Calculations with GFN1-xTB, performed in tblite, provide the outward shift of the neighbours and maximum shift of a host atom of the 15 titanium vacancies shown below.

```
crystal    crystal structure                                              defect  mean outward shift of neighbours (Å)  max. shift of a host atom (Å)
TiSi5C6                 P3m1                        Ti vacancy, cell of 47 atoms                                 0.616                           1.23
Ti3SeS5                    –   Ti vacancy (next to 6 S), sheet, cell of 26 atoms                                 0.339                           1.64
TiSeS                      –                 Ti vacancy, sheet, cell of 35 atoms                                 0.290                           0.87
Ti3AlO6                   R3          Ti vacancy (site 1 of 3), cell of 39 atoms                                 0.172                           0.30
HfTi3C2N2               Pmmm  Ti vacancy (next to 2 C and 4 N), cell of 31 atoms                                 0.147                           0.25
Ti5CN4                  C2/m          Ti vacancy (next to 6 N), cell of 29 atoms                                 0.135                           0.15
ZrTi4N5                 I4/m                        Ti vacancy, cell of 29 atoms                                 0.119                           0.16
Ti3O                   P-31c                        Ti vacancy, cell of 47 atoms                                 0.118                           0.14
TiN                NiAs type                        Ti vacancy, cell of 47 atoms                                 0.113                           0.12
Ti8C5                   R-3m          Ti vacancy (3-fold site), cell of 25 atoms                                 0.085                           0.09
Ti3CN2                 P-3m1  Ti vacancy (next to 3 C and 3 N), cell of 23 atoms                                 0.084                           0.09
Ti4CN3                  Pmmm          Ti vacancy (site 1 of 3), cell of 31 atoms                                 0.072                           0.09
Ti2CN                 P4/mmm  Ti vacancy (next to 4 C and 2 N), cell of 31 atoms                                 0.057                           0.09
Ti4C3N                 Pm-3m          Ti vacancy (next to 6 C), cell of 31 atoms                                 0.042                           0.04
TiSe2                      –                 Ti vacancy, sheet, cell of 35 atoms                                −0.291                           0.51
```

Crystals with a larger maximum shift of a host atom generally have a larger outward shift of the neighbours as well. Compared with the Ti vacancy in TiN, the Ti vacancy in TiSe2 has a larger maximum shift of a host atom (0.51 Å versus 0.12 Å) but a smaller outward shift of the neighbours (−0.291 Å versus 0.113 Å), contrary to the general pattern. For the 3 crystals that contain selenium, the mean maximum shift of a host atom comes to 1.01 Å, whereas the other crystals average 0.23 Å. The largest maximum shift of a host atom belongs to the Ti vacancy in Ti3SeS5 (1.64 Å), the smallest to the Ti vacancy in Ti4C3N (0.04 Å).